**Point defects in crystals that contain bismuth: calculated distance to the site's neighbours and change in volume per atom**

We report the distance to the site's neighbours and change in volume per atom of 8 point defects in crystals that contain bismuth, calculated at the PBE+D4 level with CP2K 2026.2.

```
crystal    crystal structure                                                                defect  mean distance to neighbours (Å)  change in volume (%)
BiSbTe3                 R-3m                                                               16.7% P                             2.74                 −7.69
Bi4Te3                  R-3m                                                               8.33% P                             3.02                 −2.43
BiSb3Te6                 R3m                                                               5.56% P                             2.67                 −2.05
Bi3TeSe2               P-3m1                                                               8.33% P                             2.76                 −1.17
BiTe                   P-3m1                                                              5.56% Se                             3.15                 −0.62
Bi4Se3                  R-3m  Br-doped, +0.8% biaxial strain in the (0001) plane, cell of 28 atoms                             3.20                  0.52
Bi2Te3                  R-3m                                             I-doped, cell of 35 atoms                             3.26                  0.95
Ba2Ag2BiP              P-6m2                                                                25% Cs                             4.01                  5.88
```

On the whole, the data show a positive tendency, with a larger distance to the site's neighbours mostly found alongside a larger change in volume per atom. One exception is BiSb3Te6 with 5.56% P relative to BiSbTe3 with 16.7% P. The change in volume per atom is −2.05 % for BiSb3Te6 with 5.56% P and −7.69 % for BiSbTe3 with 16.7% P, but the distance to the site's neighbours of BiSb3Te6 with 5.56% P, 2.67 Å, is smaller than the 2.74 Å of BiSbTe3 with 16.7% P.